# Point defects in crystals that contain oxygen: outward shift of the neighbours and gap between filled and empty levels

We list below the outward shift of the neighbours and gap between filled and empty levels of 10 point defects in crystals that contain oxygen. None of these numbers is measured: all come from PBEsol calculations run in VASP.

| crystal | crystal structure | defect | mean outward shift of neighbours (Å) | gap between filled and empty levels (eV) |
|---|---|---|---|---|
| K2SnO3 | Pnma | K vacancy, cell of 23 atoms | 0.14 | 0.000 |
| SiGeSn2O8 | I-4 | Si-on-Sn antisite (4-fold site), cell of 24 atoms | -0.27 | 1.276 |
| Ba2SrTi3O9 | Amm2 | Ti vacancy (site 1 of 3), cell of 29 atoms | 0.15 | 0.000 |
| Hf3GeO8 | P-4m2 | Ge-on-Hf antisite (site 1 of 2), cell of 24 atoms | -0.17 | 4.459 |
| AlGaO3 | Cm | Al-on-Ga antisite (6-fold site), cell of 30 atoms | -0.06 | 3.249 |
| LaLuO3 | P-3m1 | Lu vacancy, cell of 29 atoms | 0.21 | 0.000 |
| AlGaIn2O6 | R3 | O vacancy (site 1 of 2), cell of 39 atoms | -0.03 | 1.490 |
| ZnGa4CdO8 | F-43m | Zn-on-Ga antisite, cell of 28 atoms | 0.06 | 0.000 |
| MgZnCd2O4 | Pm | Cd vacancy (site 2 of 2), cell of 31 atoms | 0.20 | 0.000 |
| Sc2GaInO6 | R3 | Ga-on-In antisite, cell of 40 atoms | -0.12 | 3.220 |

On the whole, the outward shift of the neighbours is smaller where the gap between filled and empty levels is larger, although this is a tendency and not a strict rule. The Al-on-Ga antisite in AlGaO3 and the Si-on-Sn antisite in SiGeSn2O8 go against this. Although the Al-on-Ga antisite in AlGaO3 has the larger gap between filled and empty levels of the two (3.249 eV and 1.276 eV), its outward shift of the neighbours of -0.06 Å is larger than the -0.27 Å of the Si-on-Sn antisite in SiGeSn2O8.